Current results on volume per atom, density and effective electron mass for crystals that contain germanium

The table below lists the volume per atom, density and effective electron mass I have calculated so far for 8 crystals that contain germanium, using LDA in VASP. I list the mean atomic mass for reference. It comes from the chemical formula, not from the calculations.

| crystal | volume per atom (Å³) | density (g/cm³) | mean atomic mass (u) | electron mass (mₑ) |
|---|---|---|---|---|
| SiGeS4 (I4_1/a) | 20.41 | 3.1 | 38.2 | 0.35 |
| GeO2 (P3_221) | 12.94 | 4.5 | 34.9 | 0.39 |
| ScTaGe2O6 (Fm-3m) | 12.43 | 6.2 | 46.7 | 0.28 |
| ZrTiGe2O6 (P4/mmm) | 12.32 | 5.1 | 38.0 | 0.26 |
| Ge3N4 (P31c) | 12.22 | 5.3 | 39.1 | 0.27 |
| HfTiGe2O6 (Fm-3m) | 12.01 | 6.5 | 46.8 | 0.27 |
| HfGeSn2O8 (Cmm2) | 11.29 | 7.6 | 51.4 | 0.29 |
| Si2GeSnO8 (Pmmm) | 9.13 | 5.7 | 31.3 | 0.32 |

Of the crystals in the table, SiGeS4 has the largest volume per atom (20.41 Å³) and Si2GeSnO8 the smallest volume per atom (9.13 Å³). I see a general tendency for a larger volume per atom to go with a lower density. The trend does not hold for ScTaGe2O6 and Ge3N4. Although the volume per atom of ScTaGe2O6 is larger (12.43 Å³ compared with 12.22 Å³), its density of 6.2 g/cm³ is higher than the 5.3 g/cm³ of Ge3N4. ScTaGe2O6 is denser than Ge3N4 even though it has the larger volume per atom. The reason is that its atoms are heavier on average: 46.7 u against 39.1 u. Since density is the mean atomic mass divided by the volume per atom, this accounts for the difference. Compared with measurement, LDA usually gives slightly smaller volumes and hence slightly higher densities.